# Sheets that contain cadmium and their calculated ionisation energy and band gap

The table below lists the ionisation energy and band gap of 7 sheets that contain cadmium, all calculated with rev-vdW-DF2 in VASP 6.6.1.

| crystal | form | ionisation energy (eV) | band gap (eV) |
|---|---|---|---|
| CdCl2 | 4 layers | 8.08 | 3.4 |
| Cd3Br4Cl2 | 2 layers | 7.48 | 3.0 |
| CdBr2 | 3 layers | 7.35 | 2.8 |
| CdCoCl4 | 2 layers | 6.64 | 0.4 |
| CdI2 | 4 layers | 6.42 | 2.2 |
| CdPSe3 | 2 layers | 5.85 | 1.2 |
| CdPTe3 | 2 layers | 5.28 | 0.6 |

The band gap ranges from 0.4 eV for CdCoCl4 to 3.4 eV for CdCl2. There is a general tendency in the table for the band gap to be larger when the ionisation energy is higher. CdCoCl4 and CdPSe3 go against this trend. CdCoCl4 has the higher ionisation energy of the two (6.64 eV against 5.85 eV), yet its band gap, 0.4 eV, is smaller than that of CdPSe3, 1.2 eV.